Elastic constant C12, lattice parameter c and maximum zone-centre phonon frequency without LO shift of crystals with the wurtzite structure

Below are elastic constant C12, lattice parameter c and maximum zone-centre phonon frequency without LO shift for 13 crystals with the wurtzite structure. The values were computed with PET-OMAD-S, using UPET.

```
crystal  C12 (GPa)   c (Å)  max. phonon at Γ, no LO shift (cm⁻¹)
InSb            34  7.5692                                 173.8
LiI             13  7.2534                                 297.3
CdS             52  6.7163                                 293.9
AlAs            53  6.5868                                 355.1
BeTe            36  6.5314                                 511.8
MgS             48  6.4142                                 334.7
AlP             60  6.3415                                 431.7
SnC             82  5.8182                                 631.5
BeS             54  5.6312                                 611.6
BAs             82  5.5810                                 691.4
BP              81  5.2794                                 788.4
SiC            113  5.0499                                 838.8
MgO            106  5.0411                                 525.2
```

In most cases, the larger the lattice parameter c, the lower the maximum zone-centre phonon frequency without LO shift. The tendency does not hold for BAs and MgO. Although the lattice parameter c of BAs (5.5810 Å) is larger than that of MgO (5.0411 Å), its maximum zone-centre phonon frequency without LO shift (691.4 cm⁻¹) is higher than that of MgO (525.2 cm⁻¹). Maximum zone-centre phonon frequency without LO shift ranges from 173.8 cm⁻¹ for InSb to 838.8 cm⁻¹ for SiC. Although SiC and MgO are nearly equal in lattice parameter c, at 5.0499 Å and 5.0411 Å, their maximum zone-centre phonon frequency without LO shift differs clearly, at 838.8 cm⁻¹ and 525.2 cm⁻¹.